Each row of the table is one of 9 crystals that contain yttrium. The columns hold elastic constant C12, transverse speed of sound, density and Poisson's ratio, and these were computed in the unnamed code with PBE.

```
crystal             C12 (GPa)  transverse speed of sound (km/s)  density (g/cm³)  Poisson's ratio
Y2ScAlO6 (P-6m2)          121                             4.064              4.5           0.3003
Y2ScAlN4 (P-42m)          110                             3.015              4.2           0.3680
Y2CN (R-3m)               105                             3.675              5.4           0.2754
KYHf2O6 (Fm-3m)            74                             3.616              6.9           0.2685
Y5Si3Ge (P6_3/mcm)         65                             2.911              4.7           0.2638
Y2ZnPt (P4/mmm)            63                             2.106              8.2           0.2996
YPb3 (Cu3Au type)          47                             0.980             10.0           0.4076
LiY2Si2 (P4/mbm)           40                             3.571              3.7           0.2179
YSb (rock salt)            18                             2.482              5.9           0.2505
```

For the transverse speed of sound, the two ends of the range are Y2ScAlO6 and YPb3. Y2ScAlO6 sits at the top with 4.064 km/s, and YPb3 sits at the bottom with 0.980 km/s. On the whole, a higher transverse speed of sound goes with a higher elastic constant C12 in this table. A few crystals may not follow this. KYHf2O6 and Y2ScAlN4 go against this tendency. KYHf2O6 has the higher transverse speed of sound of the two (3.616 km/s and 3.015 km/s), but its elastic constant C12 of 74 GPa is lower than that of Y2ScAlN4, which is 110 GPa.